**Crystals that contain magnesium: refractive index at 589 nm, onset of strong absorption and extinction coefficient at 193 nm**

Below are refractive index at 589 nm, onset of strong absorption and extinction coefficient at 193 nm for 13 crystals that contain magnesium. The values come from r2SCAN (shifted to the G0W0@r2SCAN gap) calculations run in VASP 6.6.1. Mean atomic masses come from the formulas, not from the calculations.

| crystal | refractive index at 589 nm | mean atomic mass (u) | onset of absorption above 10 per μm (eV) | extinction coefficient at 193 nm |
|---|---|---|---|---|
| Mg2GaAgS4 (I-42m) | 2.192 | 44 | 4.61 | 0.84 |
| Mg4GaInAg2S8 (Amm2) | 2.208 | 47 | 4.33 | 0.99 |
| Mg2InAgS4 (I-42m) | 2.219 | 50 | 4.17 | 1.10 |
| MgGeP2 (I-42d) | 3.157 | 40 | 3.00 | 2.59 |
| Mg3BeGe4P8 (C2) | 3.192 | 39 | 2.95 | 2.64 |
| MgBeGe2P4 (I-4) | 3.258 | 38 | 2.92 | 2.82 |
| MgSiAs2 (I-42d) | 3.265 | 51 | 2.95 | 2.44 |
| MgBe3Ge4P8 (C2) | 3.281 | 37 | 3.09 | 2.95 |
| MgP4 (P2_1/c) | 3.294 | 30 | 2.94 | 2.44 |
| Mg2AsP7 (P1) | 3.376 | 34 | 2.78 | 2.56 |
| MgAs2P2 (P2_1/c) | 3.627 | 47 | 2.34 | 2.67 |
| MgAs3P (Pc) | 3.798 | 56 | 2.20 | 2.71 |
| MgAs4 (P2_1/c) | 3.910 | 65 | 2.11 | 2.57 |

Mg2GaAgS4 has the highest onset of strong absorption in the table, 4.61 eV. MgAs4 has the lowest, 2.11 eV. Onset of strong absorption and refractive index at 589 nm tend to move in opposite directions. A higher onset of strong absorption usually comes with a lower refractive index at 589 nm. Against the trend, MgBe3Ge4P8 has a higher onset of strong absorption than Mg3BeGe4P8, 3.09 eV against 2.95 eV, and a refractive index at 589 nm that is higher, 3.281 against 3.192. Mean onset of strong absorption: 4.37 eV for the 3 crystals that contain sulfur, 2.73 eV for the others.